### Films with (11-20) faces: electron affinity, ionisation energy and minimum direct gap

The table lists the electron affinity, ionisation energy and minimum direct gap of 9 films with (11-20) faces, all calculated with HSE06@PBE in GPAW 26.7.0. The crystal structures were relaxed beforehand with PBEsol, a different method from the one used here.

| crystal | crystal structure | film | electron affinity (eV) | ionisation energy (eV) | minimum direct gap (eV) |
|---|---|---|---|---|---|
| CdPbSe2(11-20) | R-3m | 6.2 Å | 4.2 | 4.970 | 0.84 |
| CdSe(11-20) | wurtzite | 10.8 Å | 4.1 | 6.316 | 2.19 |
| AlGa2SbP2(11-20) | – | 8 Å, Sb at the surface | 3.9 | 5.351 | 1.86 |
| AlGaSbAs(11-20) | – | 8 Å, Sb at the surface | 3.8 | 4.855 | 1.52 |
| MgCd2S3(11-20) | P3m1 | 8.2 Å | 3.7 | 6.848 | 3.10 |
| Cd2TeSe(11-20) | P3m1 | 6.7 Å | 3.6 | 6.063 | 2.43 |
| ZnS(11-20) | wurtzite | 7.6 Å | 3.1 | 7.030 | 3.94 |
| MgPbSeS(11-20) | R3m | 8.0 Å | 3.1 | 5.485 | 2.51 |
| LaYO3(11-20) | P3m1 | 3.8 Å | 1.2 | 5.535 | 4.58 |

Looking at ionisation energy, the range runs from 4.855 eV for AlGaSbAs(11-20) up to 7.030 eV for ZnS(11-20). On the whole, the crystals with a larger minimum direct gap are also the ones with a higher ionisation energy. Compare MgPbSeS(11-20) and CdSe(11-20). The minimum direct gap of MgPbSeS(11-20) is larger (2.51 eV against 2.19 eV), but its ionisation energy is lower (5.485 eV against 6.316 eV). LaYO3(11-20) and MgCd2S3(11-20) likewise go against the tendency. Although LaYO3(11-20) has a larger minimum direct gap than MgCd2S3(11-20) (4.58 eV and 3.10 eV), the ionisation energy of LaYO3(11-20) is lower (5.535 eV and 6.848 eV).